The lattice parameter a and band gap of crystals of space group R3m

We look at the lattice parameter a and band gap of 12 crystals of space group R3m. The numbers are calculated, not measured. The method is RPBE+D3, and the program is VASP 6.6.1. The mean atomic mass follows from the formula, not from the calculations.

| crystal | a (Å) | mean atomic mass (u) | band gap (eV) |
|---|---|---|---|
| In2O3 | 3.56 | 55.5 | 0.523 |
| BiSbTe2Se | 4.29 | 133.0 | 0.478 |
| GaAlAs2 | 4.04 | 61.6 | 0.881 |
| BiSbTeSe2 | 4.22 | 123.3 | 0.535 |
| GaAlSb2 | 4.38 | 85.1 | 0.310 |
| GaInSb2 | 4.52 | 107.0 | 0.000 |
| InBSb2 | 4.15 | 92.3 | 0.000 |
| Si2GeC | 3.46 | 35.2 | 0.000 |
| InAuSb2 | 4.54 | 138.8 | 0.000 |
| InAlSb2 | 4.52 | 96.3 | 0.370 |
| GaAlP2 | 3.88 | 39.7 | 1.682 |
| AlInSbP | 4.24 | 73.6 | 0.000 |

Crystals with a higher mean atomic mass mostly have a larger lattice parameter a as well. This is a tendency, not a strict rule. BiSbTeSe2 and GaAlSb2 do not fit the tendency. BiSbTeSe2 has a higher mean atomic mass (123.3 u, against 85.1 u for GaAlSb2). Its lattice parameter a is smaller all the same (4.22 Å, against 4.38 Å). BiSbTe2Se and InAlSb2 give another counterexample. Here BiSbTe2Se has a higher mean atomic mass than InAlSb2, at 133.0 u versus 96.3 u. But the lattice parameter a of BiSbTe2Se is smaller, at 4.29 Å versus 4.52 Å. InAuSb2 has the largest lattice parameter a here, 4.54 Å. Si2GeC has the smallest, 3.46 Å.